Let's start with the table. It has 16 films that contain hafnium, and the density of states near the Fermi level and work function for each come from calculations with PBEsol in Quantum ESPRESSO 7.5.

```
crystal           crystal structure                     film  DOS within 0.2 eV of the Fermi level (states/eV per atom)  work function (eV)
ZrHfCN(110)                  P4/mmm                    6.9 Å                                                      0.253                2.97
Zr3Hf(11-20)                  P-6m2                    4.8 Å                                                      1.577                3.35
HfTaC2(001)                       –   9 Å, Hf at the surface                                                      0.255                3.42
Hf3TiAl4(110)                     –  12 Å, Ti at the surface                                                      1.034                3.55
Zr5Hf3Ga2(11-20)                  –   8 Å, Ga at the surface                                                      1.360                3.60
HfSn(11-20)                    R-3m                   11.2 Å                                                      0.861                3.63
HfTiSi2(100)                      –   7 Å, Hf at the surface                                                      0.514                3.73
Zr2HfN3(10-10)                    –   8 Å, Hf at the surface                                                      0.380                3.74
ZrHfSi2(100)                 Pmn2_1                    5.6 Å                                                      0.407                3.85
Hf4NbC5(110)                 I4/mmm                    9.1 Å                                                      0.209                3.87
HfC(001)                  rock salt                    6.9 Å                                                      0.171                3.94
HfTi2C3(001)                      –  13 Å, Hf at the surface                                                      0.176                4.14
Hf3ZnGe2(101)                     –   8 Å, Zn at the surface                                                      0.486                4.25
ZrHfRu2(110)                      –   9 Å, Zr at the surface                                                      0.712                4.37
ZrHfTi6(0001)                     –   9 Å, Zr at the surface                                                      1.576                4.44
HfRu(110)                 CsCl type                    9.1 Å                                                      0.607                4.50
```

For work function and density of states near the Fermi level, there's no clear pattern across the table. Compare ZrHfTi6(0001) and HfRu(110). Their work function is nearly the same, 4.44 eV and 4.50 eV, but their density of states near the Fermi level differs clearly, 1.576 states/eV per atom against 0.607 states/eV per atom. The 5 crystals that contain carbon have a mean density of states near the Fermi level of 0.213 states/eV per atom, and the rest have one of 0.865 states/eV per atom. The density of states near the Fermi level spans from 0.171 states/eV per atom for HfC(001) up to 1.577 states/eV per atom for Zr3Hf(11-20).